Tungsten-doped crystals: calculated change in volume per atom, density of states near the Fermi level and substitution energy

We calculate the change in volume per atom, density of states near the Fermi level and substitution energy of 12 tungsten-doped crystals with r2SCAN+SOC in the unnamed code, and the table below gives the results.

```
crystal   crystal structure                     defect  change in volume (%)  DOS within 0.4 eV of the Fermi level (states/eV per atom)  substitution energy (eV)
Pd                      fcc  W-doped, cell of 27 atoms                 -0.05                                                      1.346                      -1.3
VIr                  P4/mmm  W-doped, cell of 32 atoms                  0.65                                                      1.001                       0.6
Sc7P3                P6_3mc  W-doped, cell of 40 atoms                 -1.67                                                      0.795                       1.1
Sc2C              CdI2 type  W-doped, cell of 27 atoms                 -2.82                                                      0.788                       1.3
TaCo3            Cu3Au type  W-doped, cell of 32 atoms                 -0.45                                                      0.784                       0.8
AlRu              CsCl type  W-doped, cell of 32 atoms                  0.78                                                      0.668                       0.3
VIr3             Cu3Au type  W-doped, cell of 32 atoms                  0.64                                                      0.616                       0.8
GaMo2C             P6_3/mmc  W-doped, cell of 32 atoms                  0.01                                                      0.553                       0.5
NbB2                 P6/mmm  W-doped, cell of 54 atoms                 -0.34                                                      0.341                       2.1
Zr2NbC2N              P-3m1  W-doped, cell of 24 atoms                 -0.89                                                      0.248                       1.6
TaAl3                I4/mmm  W-doped, cell of 36 atoms                 -0.63                                                      0.178                       0.9
ZrB2                 P6/mmm  W-doped, cell of 24 atoms                 -2.38                                                      0.167                       2.9
```

W-doped AlRu has the largest change in volume per atom in the table, 0.78 %, and W-doped Sc2C has the smallest change in volume per atom, -2.82 %. The substitution energy tends to fall as the change in volume per atom rises: where the change in volume per atom is larger, the substitution energy is mostly lower. W-doped VIr and W-doped Pd go against this tendency. The change in volume per atom of W-doped VIr is larger (0.65 % against -0.05 %), yet its substitution energy is higher (0.6 eV against -1.3 eV). Each defect is neutral, and its energy counts atoms exchanged with the pure elements.